Below are 6 crystals that contain aluminium. Their net spin moments per atom come from optB88-vdW calculations run in SIESTA 5.4.2. These values rest on structures relaxed earlier with r2SCAN. The column for mean atomic mass is taken from the formula alone.

```
crystal      structure  mean atomic mass (u)  net moment per atom (μB)
Ti4Al3CoCu8     P4/mmm                  52.5                     0.246
TiAlCu            Imma                  46.1                     0.299
La2AlFeO6         C2/m                  45.7                     0.500
Mn3AlC           Pm-3m                  40.8                     1.203
Y2TiAlO6        P4/mmm                  34.9                     0.056
Al2CoO4         spinel                  25.3                     0.429
```

The net spin moment per atom is largest for Mn3AlC (1.203 μB) and smallest for Y2TiAlO6 (0.056 μB). In this table the net spin moment per atom and the mean atomic mass show no clear relation. Taking only the 3 crystals that contain titanium, the mean net spin moment per atom comes to 0.200 μB, against 0.711 μB for the remaining ones.